Computed values of density and Young's modulus for crystals of space group Cm

SevenNet calculations at the SevenNet-l3i5 level were carried out for 9 crystals of space group Cm, and the resulting density and Young's modulus are tabulated below.

| crystal | density (g/cm³) | Young's modulus (GPa) |
|---|---|---|
| MgCd2Cu2HgO6 | 6.4 | 49.5 |
| GaNiAgPd | 9.6 | 60.2 |
| Hf5SN5O | 10.6 | 167.5 |
| Sc4Al3GaIn2N10 | 5.4 | 230.9 |
| Al3In2CuO8 | 5.2 | 139.2 |
| Hf2MnAs2 | 10.6 | 92.8 |
| MgZnHg3Te5 | 6.3 | 35.5 |
| ScInO3 | 5.3 | 106.6 |
| In8SbN7 | 6.5 | 83.8 |

The Young's modulus is 230.9 GPa for Sc4Al3GaIn2N10 and 106.6 GPa for ScInO3, a clear difference, even though the density is almost the same (5.4 g/cm³ and 5.3 g/cm³). Within this set of crystals, the Young's modulus shows no evident dependence on the density.